Data for films that contain silicon: surface energy, work function and mean nearest-neighbour distance

I used GPAW 26.7.0 with PBEsol to calculate the surface energy, work function and mean nearest-neighbour distance of 17 films that contain silicon. The table collects the results.

```
crystal          crystal structure    film  surface energy (J/m²)  work function (eV)  mean nearest-neighbour distance (Å)
VW2Si6(010)                   Immm  15.6 Å                   2.70                4.40                                2.541
TiTaSi4(001)                  P2/c   8.3 Å                   2.67                4.29                                2.509
Fe3Si(110)                   Fm-3m   5.9 Å                   2.59                4.92                                2.391
ZrPtSi2(010)                Pmc2_1   6.9 Å                   2.51                3.07                                2.511
TiSi2(010)                    Fddd   8.2 Å                   2.15                4.57                                2.496
Hf2GaSi(100)                Pmn2_1   7.4 Å                   2.11                4.11                                2.598
TiNbSi2Ge2(100)                 C2   6.4 Å                   1.95                4.29                                2.570
ZrCuSi2(100)                P4/nmm   3.7 Å                   1.92                4.69                                2.368
MoSi2C3(010)                  Imm2  19.2 Å                   1.72                5.21                                1.874
ScNbSi4(110)                  F222   4.2 Å                   1.71                3.70                                2.511
Mn2CdSi(110)                P4/mmm   5.8 Å                   1.60                4.43                                2.506
PdPtSiGe(100)               Pmn2_1   5.4 Å                   1.51                4.71                                2.409
TiNiSi2(001)                  Pmmn   4.8 Å                   1.25                3.95                                2.357
SiGeC(11-20)                  P3m1   9.9 Å                   1.04                4.46                                1.972
SrSi2(100)                I4_1/amd   6.6 Å                   0.93                3.48                                2.591
ZnSiP2(11-20)                  R3m   5.7 Å                   0.78                5.43                                2.233
Li2Si(11-20)                  R-3m   6.5 Å                   0.69                3.57                                2.474
```

I find that a larger work function usually goes with a smaller mean nearest-neighbour distance here. One deviation concerns VW2Si6(010) and Li2Si(11-20): with 4.40 eV against 3.57 eV, VW2Si6(010) has the larger work function, yet its mean nearest-neighbour distance, 2.541 Å, is larger than the 2.474 Å of Li2Si(11-20). The same break occurs between TiSi2(010) and TiNiSi2(001), too. In my data TiSi2(010) has a work function of 4.57 eV and TiNiSi2(001) one of 3.95 eV, so the work function of TiSi2(010) is larger. Even so, the mean nearest-neighbour distance of TiSi2(010) comes out at 2.496 Å, which is larger than the 2.357 Å of TiNiSi2(001). The mean nearest-neighbour distance of Hf2GaSi(100), 2.598 Å, is the largest in the table, and that of MoSi2C3(010), 1.874 Å, is the smallest. With a work function of 4.40 eV for VW2Si6(010) and 4.46 eV for SiGeC(11-20), the two are close in work function. Their mean nearest-neighbour distance, however, is 2.541 Å and 1.972 Å.